Data set of crystals of space group P2_1/m with lattice parameter b, band gap and formation energy

In this table, 14 crystals of space group P2_1/m appear with their lattice parameter b, band gap and formation energy. None of the numbers were measured. All were calculated with PBE+D3(BJ) in the unnamed plane-wave code.

| crystal | b (Å) | band gap (eV) | formation energy (eV/atom) |
|---|---|---|---|
| Sn2TeS3 | 3.78 | 0.000 | −0.3933 |
| ZrSe3 | 3.72 | 0.000 | −1.0862 |
| MoTe2 | 3.47 | 0.000 | −0.2445 |
| MoTeSe | 3.28 | 0.000 | −0.4437 |
| SiGeSe2S2 | 3.40 | 0.000 | −0.3717 |
| MoSnTe4 | 3.72 | 0.000 | −0.0762 |
| BiSbTe2Se | 4.26 | 0.148 | −0.2189 |
| GeSnSe2S2 | 3.64 | 0.369 | −0.3215 |
| CdSnO2 | 3.51 | 0.515 | −1.1248 |
| Ga3InSe4 | 3.83 | 0.646 | −0.5246 |
| ZnSn2O3 | 4.05 | 0.865 | −1.2145 |
| As2SeSCl2 | 3.66 | 1.277 | −0.4477 |
| CdBiBrO2 | 4.20 | 2.583 | −1.2156 |
| CdBiClO2 | 4.19 | 2.989 | −1.2633 |

The highest formation energy in the table belongs to MoSnTe4, at −0.0762 eV/atom, and the lowest to CdBiClO2, at −1.2633 eV/atom. Sorting by formation energy brings out a trend: the band gap is mostly smaller where the formation energy is higher, even if not in every case. One exception is GeSnSe2S2: its formation energy is higher than that of ZrSe3 (−0.3215 eV/atom against −1.0862 eV/atom), yet its band gap is larger, at 0.369 eV against 0.000 eV. In the comparison of BiSbTe2Se with Sn2TeS3, the tendency breaks down as well. The formation energy is higher for BiSbTe2Se (−0.2189 eV/atom) than for Sn2TeS3 (−0.3933 eV/atom), but the band gap of BiSbTe2Se, 0.148 eV, is larger than the 0.000 eV found for Sn2TeS3. The 4 crystals that contain oxygen have a mean formation energy of −1.2046 eV/atom. For the others, the mean is −0.4128 eV/atom. Not all of the crystals here are known to be makeable, and calculations like these cannot show it. Some exist only on paper.